# Table of volume per atom, shear modulus, elastic constant C33 and formation energy for crystals of space group R3m

The table below holds the volume per atom, shear modulus, elastic constant C33 and formation energy of 10 crystals of space group R3m. All values were calculated with SevenNet-l3i5 in SevenNet.

\begin{tabular}{lrrrr}
\hline
crystal & volume per atom (Å³) & shear modulus (GPa) & C33 (GPa) & formation energy (eV/atom) \\
\hline
Ga3In2Sb5 & 32.66 & 15.0 & 52 & -0.11 \\
AlIn3Bi2P2 & 31.17 & 11.8 & 74 & -0.03 \\
GaCdSbSe & 29.86 & 15.9 & 70 & -0.39 \\
Al3BSb3As & 25.67 & 25.4 & 110 & -0.01 \\
Li4CuAgSb2 & 17.20 & 12.6 & 81 & -0.43 \\
Li2Sn2C3 & 14.06 & 34.3 & 169 & 0.78 \\
SrHfO2F2 & 13.56 & 48.8 & 171 & -3.56 \\
SrTiO3 & 12.37 & 41.4 & 209 & -3.15 \\
MgZn3SnO6 & 12.35 & 42.8 & 144 & -1.63 \\
Al3Ga2N5 & 11.06 & 102.6 & 389 & -1.06 \\
\hline
\end{tabular}

At the extremes of elastic constant C33 stand Al3Ga2N5 with 389 GPa and Ga3In2Sb5 with 52 GPa. As a tendency, crystals whose elastic constant C33 is higher have a smaller volume per atom. An exception is SrHfO2F2: its elastic constant C33 is higher than that of MgZn3SnO6 (171 GPa against 144 GPa), yet its volume per atom is larger (13.56 Å³ against 12.35 Å³). A mean elastic constant C33 of 78 GPa holds for the 4 crystals that contain antimony, and one of 193 GPa for the others. Some of these crystals exist only on paper, and calculations of this kind cannot show whether all of them can be made.